# Calculated band gap and effective hole mass of crystals that contain lithium

What follows is a table of band gap and effective hole mass for 6 crystals that contain lithium, computed with GPAW 26.7.0 at the PBE level. The geometries come from an earlier relaxation with PBEsol and were kept as they were for the present calculations. The column with the mean atomic mass is taken from the formula of each crystal rather than from the calculations.

```
crystal           mean atomic mass (u)  band gap (eV)  hole mass (mₑ)
LiVO3 (R-3)                       21.2           2.59            1.88
Li2AuCl3 (P-3m1)                  52.9           1.50            1.22
Li2GeN2 (I4/mmm)                  22.9           1.43            1.14
LiAgCl2 (R-3m)                    46.4           2.59            0.99
Li4YNbN4 (P2/m)                   26.6           1.03            0.50
LiPSe2 (Cc)                       49.0           0.56            0.36
```

A larger effective hole mass mostly goes together with a larger band gap in this set, with some exceptions. One departure from this trend is Li2AuCl3: its effective hole mass of 1.22 mₑ is larger than that of LiAgCl2 (0.99 mₑ), yet its band gap, 1.50 eV, is smaller than the 2.59 eV of LiAgCl2.

Calculated with PBE, band gaps are usually somewhat smaller than their measured counterparts.